## Lattice parameter c and band gap of crystals of space group Amm2 that contain hydrogen

Below are the lattice parameter c and band gap of 9 crystals of space group Amm2 that contain hydrogen. Each value comes from a PBE calculation carried out in the unnamed code.

```
crystal,c (Å),band gap (eV)
SnP2H5CI3,10.3269,1.08
SnH5CI3N2,9.3019,0.93
PbP2H5CI3,9.5051,0.74
SnAs2H5CI3,10.9087,0.70
MgHgH3F,7.3385,0.32
Zr2VCoH6,10.5817,0.00
HfTiFe2H2,9.9524,0.00
ZrTiFe2H2,10.0330,0.00
TiFe2SnH2,9.5242,0.00
```

In this table, the lattice parameter c and the band gap show no clear relation to each other. Although the lattice parameter c of PbP2H5CI3 (9.5051 Å) is close to that of TiFe2SnH2 (9.5242 Å), their band gaps differ clearly: 0.74 eV against 0.00 eV. If we separate the 4 crystals that contain carbon from the rest, their mean band gap is 0.86 eV, compared with 0.06 eV for the rest.

As is usual for PBE, the calculated band gaps are likely to be somewhat smaller than the measured values.